### Computed maximum zone-centre phonon frequency without LO shift, volume per atom and minimum optical phonon frequency across crystals of space group P3m1

For 12 crystals of space group P3m1, the table gives the maximum zone-centre phonon frequency without LO shift, volume per atom and minimum optical phonon frequency. These are calculated values, obtained with SevenNet-0 in SevenNet 0.13.0.

| crystal | max. phonon at Γ, no LO shift (cm⁻¹) | volume per atom (Å³) | min. optical phonon at Γ (cm⁻¹) |
|---|---|---|---|
| MgZnGe2O4 | 566.49 | 14.120 | -87 |
| Mg3HgSe2S2 | 330.33 | 26.068 | 27 |
| MgZnNF | 650.76 | 14.097 | -63 |
| LuY2ScO6 | 574.14 | 12.943 | 64 |
| CrFe8W3 | 445.87 | 12.016 | 80 |
| GaCo3Cu4 | 255.31 | 12.060 | 32 |
| ScIn3N4 | 564.74 | 15.666 | 62 |
| Si2GeSn | 344.49 | 24.496 | 72 |
| YAlN2 | 667.34 | 14.645 | 153 |
| Si3Ge | 391.62 | 21.281 | 115 |
| SrLiLaSn3O9 | 803.22 | 13.743 | -172 |
| Al2In4Sb5N | 514.38 | 30.729 | -255 |

At 30.729 Å³, Al2In4Sb5N tops the table in volume per atom, while CrFe8W3 sits at the bottom with 12.016 Å³. In this table the volume per atom and the maximum zone-centre phonon frequency without LO shift show no clear relation to each other. A word on the phonon frequencies listed here: any negative number marks an imaginary frequency, which tells us the structure is unstable in this form.